Below, 11 crystals of space group C2/m with their volume per atom and formation energy, each value calculated at the PBEsol level in the unnamed code.

| crystal | volume per atom (Å³) | formation energy (eV/atom) |
|---|---|---|
| SnCS4 | 23.313 | 0.1014 |
| Hg8Te4Se3S | 24.583 | -0.0714 |
| GaInSe3 | 24.377 | -0.4080 |
| CsAg3S2 | 23.130 | -0.4225 |
| ZrHf4C5 | 12.321 | -0.9910 |
| Sr3Ir2S7 | 20.847 | -1.0529 |
| Hf4VCr2N7 | 10.431 | -1.3485 |
| Ti4CrMoN6 | 9.237 | -1.4307 |
| La2GaAg3O6 | 16.336 | -1.8033 |
| ZrTi3N4 | 9.959 | -1.8867 |
| Sr4NbRhO8 | 13.911 | -2.5979 |

Crystals with a higher formation energy tend to have a larger volume per atom as well, though not without exceptions. Ti4CrMoN6 and Sr4NbRhO8 do not fit the tendency. The formation energy of Ti4CrMoN6 is higher (-1.4307 eV/atom against -2.5979 eV/atom), while its volume per atom is smaller (9.237 Å³ against 13.911 Å³). Another case of this kind concerns ZrHf4C5 and La2GaAg3O6. Of the two, ZrHf4C5 has the higher formation energy, -0.9910 eV/atom as opposed to -1.8033 eV/atom, whereas its volume per atom is smaller: 12.321 Å³ against 16.336 Å³ for La2GaAg3O6. The formation energy of SnCS4 is the highest in the set (0.1014 eV/atom), and that of Sr4NbRhO8 is the lowest (-2.5979 eV/atom).